**Computed density and mean nearest-neighbour distance of selected crystals of space group P-4m2 that contain tin**

The following table summarises density and mean nearest-neighbour distance for 9 crystals of space group P-4m2 that contain tin. The values were computed in tblite at the GFN1-xTB level. The column of mean atomic mass is derived from the chemical formula alone.

| crystal | mean atomic mass (u) | density (g/cm³) | mean nearest-neighbour distance (Å) |
|---|---|---|---|
| GeSn3 | 107.19 | 5.731 | 2.69 |
| SiGeSn6 | 101.62 | 5.476 | 2.68 |
| SiGeSn2 | 84.53 | 5.027 | 2.62 |
| SiGe2Sn | 73.01 | 4.803 | 2.50 |
| Si6GeSn4C | 60.67 | 4.408 | 2.42 |
| Si2GeSn | 61.88 | 4.119 | 2.50 |
| Si5Ge6Sn | 57.91 | 4.034 | 2.47 |
| Si7Sn | 39.41 | 2.840 | 2.44 |
| Si14GeSn | 36.53 | 2.682 | 2.43 |

A general tendency is seen: as the mean atomic mass becomes higher, the mean nearest-neighbour distance mostly becomes larger too. An exception is seen for Si6GeSn4C and Si7Sn: Si6GeSn4C has the higher mean atomic mass of the two (60.67 u against 39.41 u), yet its mean nearest-neighbour distance is smaller (2.42 Å against 2.44 Å). At the ends of the range of the mean nearest-neighbour distance stand GeSn3 (2.69 Å) and Si6GeSn4C (2.42 Å).